### Table of computed distance to the site's neighbours, maximum gap near the Fermi level and change in volume per atom for point defects in crystals that contain zinc

This table collects the calculated distance to the site's neighbours, maximum gap near the Fermi level and change in volume per atom of 10 point defects in crystals that contain zinc. VASP serves for all calculations, which use r2SCAN+D3(BJ).

| crystal | crystal structure | defect | mean distance to neighbours (Å) | max. gap near the Fermi level (eV) | change in volume (%) |
|---|---|---|---|---|---|
| Mg3ZnO4 | R-3m | 16.7% Al | 1.951 | 3.2 | 0.6 |
| MgZnCl4 | P-4m2 | 6.25% Se | 2.392 | 2.6 | 1.3 |
| ZnCdH4O4 | P2/m | Al-doped, cell of 40 atoms | 1.925 | 2.5 | 0.7 |
| ZnCd2Cl6 | P-3m1 | 12.5% Ga | 2.591 | 2.4 | −0.4 |
| MgZnSe2 | R3m | 25% P | 2.493 | 1.7 | −2.0 |
| Zn5SeS4 | R3m | 25% P | 2.358 | 1.5 | 0.0 |
| ZnS | R3m | 20% Ga | 2.342 | 1.5 | 3.5 |
| TiZnAs2S8 | C2 | 6.25% P | 2.088 | 1.2 | 3.3 |
| ZnSnTe2 | R3m | In-doped, cell of 28 atoms | 2.800 | 0.4 | 1.4 |
| ZnSn7O8 | Pmm2 | 12.5% N | 2.191 | 0.2 | −2.8 |

The distance to the site's neighbours and the maximum gap near the Fermi level show no clear relation in this table. Averaged over the 3 crystals that contain magnesium, the maximum gap near the Fermi level is 2.5 eV. The other crystals give a mean of 1.4 eV. Mg3ZnO4 with 16.7% Al has the largest maximum gap near the Fermi level in the table (3.2 eV), and ZnSn7O8 with 12.5% N has the smallest maximum gap near the Fermi level (0.2 eV).